### Calculated lattice parameter a and bulk modulus for crystals of space group Pm-3

The table lists lattice parameter a and bulk modulus for 11 crystals of space group Pm-3, calculated with r2SCAN in the unnamed code.

```
crystal,a (Å),bulk modulus (GPa)
Ti6AlNi,5.008,125.8
V6AlSn,4.860,169.3
V6SnPb,4.963,171.0
Nb6BiSb,5.318,174.0
V6SnSb,4.920,181.2
V6GeSn,4.838,183.5
V6SiSn,4.810,186.9
Ta6AlNi,5.121,199.1
Nb6AlIr,5.161,199.9
Nb6CoRh,5.104,207.3
V6CoRh,4.686,229.9
```

In this set, the bulk modulus does not follow the lattice parameter a in any clear way. V6CoRh has the highest bulk modulus (229.9 GPa), Ti6AlNi the lowest (125.8 GPa).